Here we compare 11 crystals of two elements in terms of their bulk modulus, volume per atom and Debye temperature. The values were computed with HSE06, using the unnamed code. Only the mean atomic mass is not a calculated quantity here. It is determined by the chemical formula.

```
crystal,structure,bulk modulus (GPa),mean atomic mass (u),volume per atom (Å³),elastic Debye temperature (K)
MoC,NiAs type,381,54.0,10.225,772.66
NbO2,I4_1/amd,213,41.6,11.643,623.76
VMo3,Immm,272,84.7,14.772,477.69
ZnS,wurtzite,75,48.7,19.982,355.61
PtGe2,Pnnm,134,113.4,17.521,313.43
AlAg,WC type,94,67.4,16.702,312.19
CdS,rock salt,81,72.2,20.271,307.79
TaNb,R-3m,200,136.9,18.412,291.51
CoPt3,Cu3Au type,222,161.0,14.623,288.77
In2Rh,P4/mmm,109,110.8,21.016,283.16
AlAg,P-3m1,86,67.4,16.976,268.44
```

As a rule, crystals with a higher bulk modulus tend to have a smaller volume per atom, though the tendency is not strict. A counterexample is provided by TaNb and AlAg (WC type). With a bulk modulus of 200 GPa, TaNb lies above AlAg (WC type) at 94 GPa, but its volume per atom, at 18.412 Å³, is larger than the 16.702 Å³ found for AlAg (WC type). Of the crystals in the table, MoC has the highest bulk modulus, at 381 GPa, and ZnS the lowest, at 75 GPa.